We calculated the change in volume per atom and distance to the site's neighbours of 18 point defects in crystals that contain boron with SevenNet-0 in SevenNet and list the results below.

| crystal | crystal structure | defect | change in volume (%) | mean distance to neighbours (Å) |
|---|---|---|---|---|
| AlB2 | P6/mmm | Fe-doped, cell of 24 atoms | −3.02 | 2.3037 |
| B4P3N | P-43m | O-doped, cell of 32 atoms | −3.02 | 1.8788 |
| CaB2S4 | Cccm | Sc-doped, cell of 42 atoms | −2.83 | 2.7976 |
| Zr2HfMoB8 | Pmmm | 25% Ta | −1.82 | 2.5023 |
| ThReB4 | Cmmm | Mn-doped, cell of 24 atoms | −1.45 | 2.4030 |
| AlMoB | Cmcm | Mn-doped, cell of 30 atoms | −1.30 | 2.2861 |
| Zr2FeB2 | P4/mbm | 25% C | −0.98 | 1.5449 |
| ScNbB2 | Pmn2_1 | N-doped, cell of 32 atoms | −0.91 | 1.8965 |
| BN | wurtzite | C-doped, cell of 36 atoms | 0.07 | 1.5397 |
| Fe3NiB4 | Pm | 6.25% C | 0.15 | 1.6509 |
| ReB2 | P6_3/mmc | W-doped, cell of 24 atoms | 0.85 | 2.2885 |
| AlGaB2N4 | P3m1 | C-doped, cell of 32 atoms | 0.88 | 1.6036 |
| Co3NiB2 | Cmmm | 5.56% Pt | 1.91 | 2.5386 |
| BP | wurtzite | Sn-doped, cell of 72 atoms | 2.18 | 2.4164 |
| ZrB2 | P6/mmm | Cl-doped, cell of 24 atoms | 2.35 | 1.9197 |
| TiCrB4 | P6/mmm | Hf-doped, cell of 24 atoms | 2.46 | 2.4129 |
| VZn2BAs4 | I-4 | Ge-doped, cell of 32 atoms | 3.07 | 2.4762 |
| Al2B3As5 | C2 | 11.1% Ge | 3.70 | 2.4706 |

The change in volume per atom and the distance to the site's neighbours show no clear relation in this table.